**Films that contain oxygen, with calculated band gap, ionisation energy and electron affinity**

Values of band gap, ionisation energy and electron affinity for 8 films that contain oxygen. They were calculated in VASP with LDA. The crystal structures come from an earlier relaxation with PBEsol.

\begin{tabular}{lrrrrr}
\hline
crystal & crystal structure & film & band gap (eV) & ionisation energy (eV) & electron affinity (eV) \\
\hline
Cu2O(111) & Pn-3m & 4.9 Å & 0.779 & 5.56 & 4.79 \\
Cd2SnO4(010) & Pbam & 14.9 Å & 0.523 & 6.25 & 5.73 \\
GeSnO4(110) & I4\_1md & 9.2 Å & 1.685 & 8.35 & 6.66 \\
Al2O3(0001) & P3\_121 & 8.3 Å & 3.425 & 7.28 & 3.86 \\
HfSiO4(010) & Cmmm & 9.8 Å & 0.920 & 7.12 & 6.20 \\
Ta2O5(010) & Cmmm & 6.5 Å & 1.825 & 5.94 & 4.12 \\
MgO(10-10) & wurtzite & 8.6 Å & 2.824 & 5.77 & 2.95 \\
Lu2O3(0001) & P-3m1 & 11.4 Å & 3.543 & 6.79 & 3.25 \\
\hline
\end{tabular}

The largest band gap is that of Lu2O3(0001), at 3.543 eV. The smallest band gap is that of Cd2SnO4(010), at 0.523 eV. Electron affinity and band gap tend to move in opposite directions. Where the electron affinity is larger, the band gap is mostly smaller. GeSnO4(110) goes against this: its electron affinity is larger than that of Cu2O(111) (6.66 eV against 4.79 eV), yet its band gap is larger (1.685 eV against 0.779 eV).